## Films that contain antimony: mean nearest-neighbour distance, ionisation energy and surface energy

The table covers 14 films that contain antimony. Each row gives the mean nearest-neighbour distance, ionisation energy and surface energy as calculated with PBE in VASP 6.6.1.

| crystal | crystal structure | film | mean nearest-neighbour distance (Å) | ionisation energy (eV) | surface energy (J/m²) |
|---|---|---|---|---|---|
| Ba2AgSb(110) | Heusler | 14.8 Å | 3.5513 | 2.95 | 0.42 |
| KMgSb(100) | P4/nmm | 4.8 Å | 3.0074 | 3.11 | 0.36 |
| SrIn2SbP(11-20) | P6_3mc | 8.8 Å | 2.7321 | 3.69 | 0.52 |
| In2SbAs(100) | Pmn2_1 | 9.1 Å | 2.7163 | 4.73 | 0.37 |
| Al5GaSb6(010) | Cm | 6.6 Å | 2.6918 | 4.82 | 0.58 |
| GaSb(110) | zinc blende | 13.2 Å | 2.6809 | 4.48 | 0.46 |
| Al2In3Sb3As2(100) | Imm2 | 8.9 Å | 2.6568 | 4.73 | 0.42 |
| AlInSbP(11-20) | P3m1 | 8.5 Å | 2.5150 | 4.87 | 0.22 |
| Al2Ga2SbAs3(11-20) | R3m | 6.2 Å | 2.5032 | 5.06 | 0.59 |
| Al2SbAs(11-20) | R3m | 4.2 Å | 2.4833 | 5.37 | 0.46 |
| Ga3SbAsP(100) | Imm2 | 8.2 Å | 2.4596 | 4.65 | 0.52 |
| Al2SbP(11-20) | R3m | 6.2 Å | 2.4422 | 5.09 | 0.61 |
| Al4SbAsP2(11-20) | R3m | 4.1 Å | 2.3832 | 5.64 | 0.52 |
| Na2BiSbO4(100) | C2 | 11.8 Å | 2.1241 | 5.48 | 0.40 |

- The ionisation energy ranges from 2.95 eV for Ba2AgSb(110) up to 5.64 eV for Al4SbAsP2(11-20).
- The mean nearest-neighbour distance and the ionisation energy tend to move in opposite directions in this table.
- The trend breaks for Al5GaSb6(010) and Ga3SbAsP(100). Although Al5GaSb6(010) has the larger mean nearest-neighbour distance of the two (2.6918 Å and 2.4596 Å), its ionisation energy is higher, at 4.82 eV against 4.65 eV.
- The same happens with In2SbAs(100) and GaSb(110). Although In2SbAs(100) has the larger mean nearest-neighbour distance, 2.7163 Å against 2.6809 Å, its ionisation energy of 4.73 eV is higher than that of GaSb(110), which is 4.48 eV.
- Split the table into the 7 crystals that contain aluminium and the others: the mean ionisation energy is 5.08 eV for the first group and 4.16 eV for the second.
- Compare SrIn2SbP(11-20) and Al5GaSb6(010): almost equal in mean nearest-neighbour distance (2.7321 Å vs. 2.6918 Å), yet the ionisation energy differs clearly (3.69 eV vs. 4.82 eV).